### Crystals that contain tin: Debye temperature and minimum optical phonon frequency

Calculations with PBE in SIESTA supply the Debye temperature and minimum optical phonon frequency of 14 crystals that contain tin, which the following table sets side by side.

```json
[
  {"crystal": "K4SnTe4 (P-43m)", "elastic Debye temperature (K)": 121, "min. optical phonon at Γ (cm⁻¹)": 16.49},
  {"crystal": "La2MgAu2Sn (P3m1)", "elastic Debye temperature (K)": 151, "min. optical phonon at Γ (cm⁻¹)": 39.06},
  {"crystal": "CuSn2 (fluorite)", "elastic Debye temperature (K)": 170, "min. optical phonon at Γ (cm⁻¹)": 112.65},
  {"crystal": "BaSnS2 (R-3m)", "elastic Debye temperature (K)": 254, "min. optical phonon at Γ (cm⁻¹)": 37.83},
  {"crystal": "CdSnS2 (R-3m)", "elastic Debye temperature (K)": 262, "min. optical phonon at Γ (cm⁻¹)": 66.63},
  {"crystal": "LiMgPtSn (F-43m)", "elastic Debye temperature (K)": 290, "min. optical phonon at Γ (cm⁻¹)": 115.38},
  {"crystal": "Li2MgSn (P4/mmm)", "elastic Debye temperature (K)": 308, "min. optical phonon at Γ (cm⁻¹)": 137.99},
  {"crystal": "LiMgPdSn (F-43m)", "elastic Debye temperature (K)": 319, "min. optical phonon at Γ (cm⁻¹)": 121.94},
  {"crystal": "Mg4GeSn (P4/mmm)", "elastic Debye temperature (K)": 351, "min. optical phonon at Γ (cm⁻¹)": 85.93},
  {"crystal": "Ti2ZnSn (Pmmm)", "elastic Debye temperature (K)": 375, "min. optical phonon at Γ (cm⁻¹)": 103.76},
  {"crystal": "ZrNiSn (half-Heusler)", "elastic Debye temperature (K)": 382, "min. optical phonon at Γ (cm⁻¹)": 191.73},
  {"crystal": "Sc3SnN (Pm-3m)", "elastic Debye temperature (K)": 492, "min. optical phonon at Γ (cm⁻¹)": 148.62},
  {"crystal": "Sc3SnC (Pm-3m)", "elastic Debye temperature (K)": 516, "min. optical phonon at Γ (cm⁻¹)": 142.22},
  {"crystal": "Si4SnC5 (I-4m2)", "elastic Debye temperature (K)": 875, "min. optical phonon at Γ (cm⁻¹)": 138.62}
]
```

Where the minimum optical phonon frequency is higher, the Debye temperature tends to be higher too. With a minimum optical phonon frequency of 115.38 cm⁻¹, LiMgPtSn outranks Mg4GeSn at 85.93 cm⁻¹. Its Debye temperature, however, comes out lower: 290 K for LiMgPtSn against 351 K for Mg4GeSn. Another exception involves Li2MgSn and Ti2ZnSn. The minimum optical phonon frequency of Li2MgSn is higher, at 137.99 cm⁻¹ compared with 103.76 cm⁻¹, but its Debye temperature is lower: 308 K versus 375 K. Between K4SnTe4, at 121 K, and Si4SnC5, at 875 K, lie the Debye temperatures of all the other crystals. With a minimum optical phonon frequency of 137.99 cm⁻¹ against 138.62 cm⁻¹, Li2MgSn and Si4SnC5 look alike, yet their Debye temperatures differ clearly: 308 K for Li2MgSn, 875 K for Si4SnC5. Whether every one of these crystals can be made is a question such calculations leave open. Some exist only on paper.